# Band gaps for crystals of two elements

For 9 crystals of two elements, GPAW 26.7.0 calculations at the r2SCAN+D3(BJ) level give the band gaps shown below. Structures were relaxed beforehand with PBEsol. The column of mean atomic mass follows directly from each formula.

<table>
<tr><th>crystal</th><th>mean atomic mass (u)</th><th>band gap (eV)</th></tr>
<tr><td>BaTl2 (P6_3/mmc)</td><td>182.03</td><td>0.0</td></tr>
<tr><td>CdSe (zinc blende)</td><td>95.69</td><td>1.1</td></tr>
<tr><td>CdP2 (Pna2_1)</td><td>58.12</td><td>1.6</td></tr>
<tr><td>CuI (zinc blende)</td><td>95.22</td><td>1.8</td></tr>
<tr><td>GeO2 (P6_222)</td><td>34.88</td><td>3.9</td></tr>
<tr><td>Al2O3 (C2/m)</td><td>20.39</td><td>5.5</td></tr>
<tr><td>RbCl (CsCl type)</td><td>60.46</td><td>5.9</td></tr>
<tr><td>SiO2 (P3_221)</td><td>20.03</td><td>6.5</td></tr>
<tr><td>BeO (wurtzite)</td><td>12.51</td><td>8.5</td></tr>
</table>

Crystals with a larger band gap mostly have a lower mean atomic mass. RbCl and GeO2 break the pattern. The band gap of RbCl is larger (5.9 eV against 3.9 eV), but its mean atomic mass is higher (60.46 u against 34.88 u).

Of all entries, BeO has the largest band gap (8.5 eV) and BaTl2 the smallest (0.0 eV). Averaged over the 4 crystals that contain oxygen, the band gap is 6.1 eV. Over the remaining crystals it is 2.1 eV.